### Density of states near the Fermi level and volume per atom of crystals of space group I4mm

We run vdW-DF calculations in SIESTA 5.4.2 on 6 crystals of space group I4mm and collect their density of states near the Fermi level and volume per atom in the table below.

```
crystal     DOS within 0.2 eV of the Fermi level (states/eV per atom)  volume per atom (Å³)
Ti2NiCu3W2                                                       1.13                 14.55
Ti2CoCu3W2                                                       0.93                 14.49
Ti2Cu3RuW2                                                       0.85                 15.06
Ti2Cu3IrW2                                                       0.79                 15.11
VWO5                                                             0.34                 17.13
NbWO5                                                            0.29                 19.00
```

The table shows a clear tendency. Crystals whose volume per atom is larger mostly have a density of states near the Fermi level that is lower. One exception shows up with Ti2NiCu3W2 and Ti2CoCu3W2: Ti2NiCu3W2 has the larger volume per atom (14.55 Å³ against 14.49 Å³), and still its density of states near the Fermi level is higher, 1.13 states/eV per atom against 0.93 states/eV per atom. NbWO5 has the largest volume per atom in the table, 19.00 Å³, and Ti2CoCu3W2 has the smallest, 14.49 Å³.

A calculation like this does not settle whether all these crystals can be made. Some of them exist only on paper.